Values of band gaps for crystals that contain magnesium

The following 14 crystals that contain magnesium are shown with band gaps. The calculations used LDA and were run in SIESTA. Before these calculations, all crystal structures had been relaxed with HSE06. The mean atomic mass was not calculated with the other values. It is taken from the formula.

```
crystal	structure	band gap (eV)	mean atomic mass (u)
MgSiO3	Cmcm	5.03	20.08
MgSiO3	R-3	6.17	20.08
Mg3N2	R-3c	1.35	20.19
MgZrO3	Imma	3.00	32.71
Mg2AlAgS4	I-4	2.27	38.96
Mg2AlAgS4	I-42m	2.34	38.96
Ca2Mg4Se3S3	P2/c	2.36	42.54
Ca2Mg4Se3S3	P2/m	2.50	42.54
SrMg2As2	P-3m1	1.41	57.21
MgGa2SiAs4	I-4	0.43	61.44
MgSnAsP	I2_12_12_1	0.82	62.23
BaMg2As2	P-3m1	1.17	67.16
MgSnSbP	I2_12_12_1	0.37	73.94
MgSnBiP	I2_12_12_1	0.00	95.74
```

Of these crystals, MgSiO3 (R-3) has the largest band gap, at 6.17 eV. MgSnBiP has the smallest band gap, at 0.00 eV. Crystals with a larger band gap mostly have a lower mean atomic mass. One exception is Ca2Mg4Se3S3 (P2/m) against Mg3N2. Ca2Mg4Se3S3 (P2/m) has the larger band gap (2.50 eV against 1.35 eV), but its mean atomic mass is higher: 42.54 u against 20.19 u. Of these crystals, 3 contain oxygen. Their mean band gap is 4.73 eV, against 1.37 eV for the others.